### Band gaps of crystals of space group P6_3mc

This section reports the band gaps of 9 crystals of space group P6_3mc. The values were computed at the revPBE level using GPAW 26.7.0. The structures were not relaxed at the level used here. They were relaxed beforehand with PBE. The column of mean atomic masses is derived from the formula, not from the calculations.

```
crystal,band gap (eV),mean atomic mass (u)
ZnS,2.1,48.7
SiC3,2.0,16.0
MgZn2O3,1.4,33.8
CdS,1.2,72.2
MgCd2Se3,1.1,81.0
SiGe3,0.1,61.5
SiSn3,0.0,96.1
SiPb3,0.0,162.4
HgS,0.0,116.3
```

The table shows a tendency for the mean atomic mass to decrease as the band gap increases. ZnS and SiC3 run against this tendency. ZnS has the larger band gap (2.1 eV against 2.0 eV), yet its mean atomic mass is higher (48.7 u against 16.0 u). In the sequence ZnS 2.1 eV, CdS 1.2 eV, HgS 0.0 eV, each replacement down the group lowers the band gap. Calculations with revPBE usually give band gaps smaller than measured.